For 11 crystals that contain oxygen, we calculated the band gaps with PBEsol, using GPAW 26.7.0. The results are collected in the following table. All calculations start from structures relaxed beforehand with PBE. Keep in mind that the mean atomic mass comes from the chemical formula, not from the calculations.

```
crystal	mean atomic mass (u)	band gap (eV)
NaLiTi4O8 (F-43m)	24.96	0.0
LiTi2GaO6 (P4/mmm)	26.84	0.0
Sc2SiGeO7 (Cm)	27.51	4.3
AlGaO3 (R3c)	28.94	3.6
LaAl3O6 (R3)	31.59	4.5
SiGeSnO6 (P2)	35.05	2.7
SrCaRu2O6 (I-42m)	42.58	0.0
Sb3O7F (Cmmm)	45.12	0.0
BaTi2PbO6 (Pmm2)	53.63	2.1
ZrHfO4 (R-3m)	55.62	3.3
Bi2O3 (P-3m1)	93.19	1.0
```

The mean band gap is 0.7 eV for the 3 crystals that contain titanium and 2.4 eV for all others. For these crystals, the mean atomic mass and the band gap appear to be unrelated.